**Results for crystals that contain silicon: mean nearest-neighbour distance and density**

Calculated values of mean nearest-neighbour distance and density are given below for 10 crystals that contain silicon. All calculations were performed with PBEsol in GPAW.

```
crystal	structure	mean nearest-neighbour distance (Å)	density (g/cm³)
Mg6SiTe2C	Fm-3m	2.447	3.5
RbLaSi4	Pmmm	2.686	3.6
Ti2AlSi3	Amm2	2.525	4.0
SiGe	Iba2	2.386	4.3
BaSi2	I4_1/amd	2.657	4.3
ScZnSi	P-6m2	2.553	4.8
SiGeSn2	Pmm2	2.551	5.1
Cr6AlSiC4	P-6m2	2.059	5.8
MoSiGe	Pnma	2.535	7.4
HfTaSi	Pnma	2.632	12.4
```

The density and the mean nearest-neighbour distance do not appear to be related in any clear way here. The density ranges from 3.5 g/cm³ for Mg6SiTe2C to 12.4 g/cm³ for HfTaSi.